This table gives the minimum direct gaps of 15 crystals of space group R-3 as calculated with PBE0@PBE in GPAW 26.7.0. Lattice and atomic positions were taken from an earlier relaxation carried out with PBEsol. No calculation enters the mean atomic mass, which follows from the composition given by each formula.

```
crystal      mean atomic mass (u)  minimum direct gap (eV)
MgSiSe3                     57.86                     2.43
SICl                        64.80                     2.80
LiNbBr6                     72.41                     3.33
Ba2TaBiO6                   76.06                     4.38
LiNbCl6                     39.07                     4.48
CdPdF6                      41.60                     4.76
Ba2SrSeO6                   53.72                     5.32
Ba2SrWO6                    64.21                     5.53
MgSnB2O6                    26.06                     6.59
La4Zr2HfO12                 58.35                     6.74
C                           12.01                     6.74
Li8ZrO6                     16.18                     7.97
Li8HfO6                     22.00                     8.15
LiSbF6                      30.34                     8.35
LiNbF6                      26.73                     8.88
```

The minimum direct gap spans from 2.43 eV for MgSiSe3 to 8.88 eV for LiNbF6. As a rule, where the minimum direct gap is larger, the mean atomic mass is lower. The minimum direct gap of La4Zr2HfO12 is larger than that of LiNbCl6, 6.74 eV compared with 4.48 eV, and still its mean atomic mass is higher: 58.35 u for La4Zr2HfO12, 39.07 u for LiNbCl6. Moving one element down its group gives the series LiNbF6 8.88 eV, LiNbCl6 4.48 eV, LiNbBr6 3.33 eV, and the minimum direct gap falls throughout. Whether each of these crystals can actually be made is not something these calculations answer. Some of them exist only on paper.